The table below lists the minimum optical phonon frequency, mean nearest-neighbour distance and formation energy of 13 crystals of space group C2, calculated with PET-MAD-S 1.6 in UPET. Note on the mean atomic mass: it follows from the composition and is not an output of the calculations.

| crystal | min. optical phonon at Γ (cm⁻¹) | mean nearest-neighbour distance (Å) | mean atomic mass (u) | formation energy (eV/atom) |
|---|---|---|---|---|
| Ga4N3F3 | 137.6 | 1.94 | 37.79 | −1.2897 |
| TiNbSi3Ge | 151.9 | 2.56 | 49.61 | −0.4844 |
| Al2Cu2TeS3 | 66.2 | 2.32 | 50.60 | −0.8125 |
| Ga4P3F3 | 70.4 | 2.06 | 42.88 | −1.1734 |
| Sc4N3F3 | 140.1 | 2.08 | 27.88 | −2.7975 |
| Au4N3F3 | −133.2 | 2.03 | 88.69 | 0.3349 |
| Si5Ge7 | 89.4 | 2.39 | 54.07 | 0.0037 |
| Zr3Ge3N8 | 53.7 | 1.89 | 43.12 | −0.8598 |
| Si3Ge3N8 | 183.5 | 1.76 | 29.59 | −0.6714 |
| AlIn4As3N2 | 74.9 | 2.22 | 73.90 | −0.3032 |
| Sc4ZnCdSe8 | 31.0 | 2.54 | 70.67 | −1.3902 |
| Ga4As3F3 | 68.5 | 2.08 | 56.07 | −1.1321 |
| ZnCdBi4Se8 | −46.5 | 2.65 | 117.53 | −0.3646 |

Si3Ge3N8 tops the table for minimum optical phonon frequency with 183.5 cm⁻¹, while Au4N3F3 comes last with −133.2 cm⁻¹. On the whole, the mean atomic mass tends to fall as the minimum optical phonon frequency rises. The tendency does not hold for AlIn4As3N2 and Zr3Ge3N8. The minimum optical phonon frequency is 74.9 cm⁻¹ for AlIn4As3N2 and 53.7 cm⁻¹ for Zr3Ge3N8, while the mean atomic mass is 73.90 u and 43.12 u respectively, so the mean atomic mass of AlIn4As3N2 is higher. A steady fall in the minimum optical phonon frequency is seen when a single element is taken down its group: Ga4N3F3 137.6 cm⁻¹, Ga4P3F3 70.4 cm⁻¹, Ga4As3F3 68.5 cm⁻¹.

A negative value in the table denotes an imaginary frequency, which indicates that the structure is not stable in this form.